## Calculated density and volume per atom of crystals that contain fluorine

For 16 crystals that contain fluorine, the density and volume per atom given below were calculated with PET-OMAD-S in UPET 0.3.1. The mean atomic mass is not a calculated result but follows directly from the chemical formula. These calculations say nothing about whether each crystal can be made. Some of them exist only on paper.

| crystal | structure | density (g/cm³) | mean atomic mass (u) | volume per atom (Å³) |
|---|---|---|---|---|
| BaCdF4 | P4/mmm | 5.63 | 54.3 | 16.02 |
| InF3 | ReO3 type | 4.00 | 43.0 | 17.82 |
| CaF2 | P-62m | 3.60 | 26.0 | 12.00 |
| HfNF | half-Heusler | 10.49 | 70.5 | 11.16 |
| Cu2ClF | P4/mmm | 5.58 | 45.4 | 13.51 |
| RbK3F4 | Pm-3m | 2.94 | 34.8 | 19.69 |
| CsHF2 | I4/mcm | 3.98 | 43.0 | 17.93 |
| SrF2 | P-62m | 4.86 | 41.9 | 14.31 |
| BaHfO2F2 | R3m | 7.47 | 64.3 | 14.30 |
| K4HF3 | Pm-3m | 2.32 | 26.8 | 19.20 |
| Rb2BrF | P4/mmm | 3.36 | 67.5 | 33.31 |
| Cs2InAgF6 | Fm-3m | 5.47 | 60.2 | 18.28 |
| ScOF | P2_1/c | 3.91 | 26.7 | 11.32 |
| Cs4Cl3F | Pm-3m | 3.58 | 82.1 | 38.14 |
| ScInF6 | R-3 | 3.50 | 34.2 | 16.23 |
| K2NaBiF6 | P4/mmm | 3.76 | 42.4 | 18.71 |

Crystals with a higher density tend to have a smaller volume per atom. The trend does not hold for Cs2InAgF6 relative to CaF2. The density is higher for Cs2InAgF6 (5.47 g/cm³) than for CaF2 (3.60 g/cm³), while the volume per atom is larger for Cs2InAgF6 (18.28 Å³) than for CaF2 (12.00 Å³).

The higher density of Cs2InAgF6 relative to CaF2, despite its larger volume per atom, follows from its heavier atoms: the mean atomic mass is 60.2 u for Cs2InAgF6 and 26.0 u for CaF2. As density is mean atomic mass divided by volume per atom, the heavier atoms decide the comparison. A mean volume per atom of 24.78 Å³ is found for the 3 crystals that contain caesium, compared with 16.74 Å³ for all others. With a density of 3.60 g/cm³, CaF2 nearly matches Cs4Cl3F at 3.58 g/cm³, yet the volume per atom differs markedly, 12.00 Å³ against 38.14 Å³. The smallest volume per atom, 11.16 Å³, belongs to HfNF, and the largest, 38.14 Å³, to Cs4Cl3F.